### Calculated volume per atom, bulk modulus and elastic constant C44 of crystals that contain oxygen

Calculations with SevenNet-0 in SevenNet were carried out for 16 crystals that contain oxygen. The table gives the resulting volume per atom, bulk modulus and elastic constant C44.

| crystal | structure | volume per atom (Å³) | bulk modulus (GPa) | C44 (GPa) |
|---|---|---|---|---|
| AlInCu2O4 | R-3m | 12.2 | 138.55 | 17 |
| LaCe2O3 | P-3m1 | 16.1 | 135.49 | 64 |
| CuSbSO | R3m | 18.6 | 49.35 | 3 |
| MgHgO2 | R-3m | 13.9 | 97.96 | 2 |
| Ba3HfTi2O9 | P-3m1 | 13.7 | 160.72 | 94 |
| BaSrRu2O6 | P4/mmm | 13.0 | 141.62 | 62 |
| Ir3RuO8 | R-3 | 10.0 | 270.65 | 94 |
| HfZn2PbO6 | R3 | 12.3 | 140.75 | 46 |
| Sr4Bi2O | I4/mmm | 32.2 | 34.89 | 10 |
| BaHfSO2 | P4/mmm | 18.2 | 138.64 | 46 |
| LiInO | P4/mmm | 13.9 | 61.44 | 19 |
| Zn5CuO6 | P3m1 | 12.3 | 130.67 | 30 |
| Tl2AgAuO4 | P-6m2 | 17.1 | 88.39 | 6 |
| VSbO4 | I-4m2 | 13.0 | 137.19 | 33 |
| Na2CrCoO4 | P-3m1 | 10.7 | 83.59 | 25 |
| ZrHfNb2O8 | P-4m2 | 11.3 | 145.07 | 15 |

- The 3 crystals that contain barium have a mean elastic constant C44 of 67 GPa, the remaining ones a mean of 28 GPa.
- A higher bulk modulus generally goes together with a higher elastic constant C44 in this table.
- ZrHfNb2O8 and LaCe2O3 run against this tendency. ZrHfNb2O8 has the higher bulk modulus of the two (145.07 GPa against 135.49 GPa), yet its elastic constant C44 is lower (15 GPa against 64 GPa).